Calculated values of lattice parameter a and formation energy for crystals of space group Cmm2

Calculations with SevenNet-0+D3(BJ) in SevenNet were carried out for 12 crystals of space group Cmm2. The resulting lattice parameter a and formation energy are summarized in the table.

```
crystal	a (Å)	formation energy (eV/atom)
Ba3Ti2SnO9	5.7111	-2.941
Ba3HfTi2O9	5.7199	-3.317
Ba3ZrTi2O9	5.7338	-3.266
Si2GeSnO8	6.1500	-2.186
HfSi2GeO8	6.1531	-2.604
SiGe2SnO8	6.2826	-1.960
ZrHfTi2O8	6.6971	-3.278
ZrSn2PbO8	6.8586	-1.951
Zr2SnPbO8	6.8995	-2.337
ZrHfTi2S8	8.3686	-1.414
MgZn2CdTe2Se2	8.4620	-0.624
ZrHfTi2Se8	8.8239	-1.096
```

The largest lattice parameter a in the table is found for ZrHfTi2Se8 (8.8239 Å), and the smallest lattice parameter a for Ba3Ti2SnO9 (5.7111 Å). A broad positive relation between lattice parameter a and formation energy is seen: the crystals with a larger lattice parameter a mostly show a higher formation energy. Counter to the trend, ZrHfTi2O8 shows a formation energy of -3.278 eV/atom, which is lower than the -2.186 eV/atom found for Si2GeSnO8, even though ZrHfTi2O8 has the larger lattice parameter a (6.6971 Å against 6.1500 Å). Averaged over the 9 crystals that contain oxygen, the lattice parameter a is 6.2451 Å. For the other crystals, the average is 8.5515 Å.